Results for crystals that contain zinc: effective electron mass, formation energy and mean nearest-neighbour distance

The effective electron mass, formation energy and mean nearest-neighbour distance of 16 crystals that contain zinc are listed below. They were computed with VASP, using PBEsol. The mean atomic mass in the table was not calculated. It is taken from the formula.

| crystal | structure | electron mass (mₑ) | formation energy (eV/atom) | mean nearest-neighbour distance (Å) | mean atomic mass (u) |
|---|---|---|---|---|---|
| Cs6ZnSnSe6 | Cm | 0.39 | -1.03 | 2.90 | 103.96 |
| ZnCdHgS3 | C2 | 0.21 | -0.43 | 2.40 | 79.09 |
| ZnCdSeS | Pmm2 | 0.10 | -0.64 | 2.42 | 72.21 |
| Zn5CdSe3S3 | Cm | 0.12 | -0.70 | 2.37 | 64.37 |
| MgZn5Se3S3 | P3m1 | 0.14 | -0.83 | 2.36 | 57.02 |
| Zn7Se2S5 | I-4m2 | 0.14 | -0.76 | 2.34 | 55.42 |
| Zn5SeS4 | Cm | 0.15 | -0.78 | 2.33 | 53.41 |
| Zn3Sn2O5 | Imm2 | 0.51 | -1.38 | 1.98 | 51.36 |
| Zn3SnO4 | Imm2 | 0.49 | -1.24 | 1.97 | 47.36 |
| Zn2Sn3O8 | C2/m | 0.23 | -1.60 | 2.03 | 47.30 |
| BaZn2F6 | P-3m1 | 0.61 | -2.66 | 2.11 | 42.45 |
| MgZn3Si2Ge2N8 | P1 | 0.27 | -0.73 | 1.85 | 33.37 |
| Mg5Zn2O7 | C2/m | 0.31 | -2.42 | 2.10 | 26.02 |
| Mg4ZnO5 | I4/mmm | 0.34 | -2.54 | 2.10 | 24.26 |
| MgZnSi2O6 | I222 | 0.49 | -2.59 | 1.69 | 24.18 |
| MgZnFeH6 | F-43m | 0.85 | -0.19 | 1.69 | 16.84 |

The mean atomic mass and the mean nearest-neighbour distance tend to rise together. Where the mean atomic mass is higher, the mean nearest-neighbour distance is mostly larger too. Zn3SnO4 does not fit the pattern when set beside Mg5Zn2O7. Its mean atomic mass is higher (47.36 u against 26.02 u). Its mean nearest-neighbour distance is smaller (1.97 Å against 2.10 Å).